Change in volume per atom and distance to the site's neighbours for point defects in crystals that contain manganese

Below are change in volume per atom and distance to the site's neighbours for 9 point defects in crystals that contain manganese. The values were computed with PET-OMat-S, using UPET 0.3.1.

```
crystal   crystal structure                      defect  change in volume (%)  mean distance to neighbours (Å)
MnSn2                I4/mcm                    12.5% Mo                 1.967                             2.83
Cs2MnTe2               C2/c  Cu-doped, cell of 30 atoms                -1.278                             2.73
MnNi6Pd              P4/mmm                    8.33% Zn                 1.372                             2.54
MnPd              CsCl type  Zn-doped, cell of 32 atoms                -0.459                             2.69
MnCdSe2                  Cm   S-doped, cell of 32 atoms                -0.860                             2.54
MnFe6Co              P4/mmm  Ir-doped, cell of 32 atoms                 1.617                             2.51
MnFe2Si             Heusler  Cu-doped, cell of 32 atoms                -0.397                             2.44
CaMnO3                 Pnma                     4.17% N                 0.786                             1.96
MnSbS2Br               C2/m                    16.7% Cr                 0.356                             2.55
```

For these crystals, distance to the site's neighbours and change in volume per atom are not related in any evident way.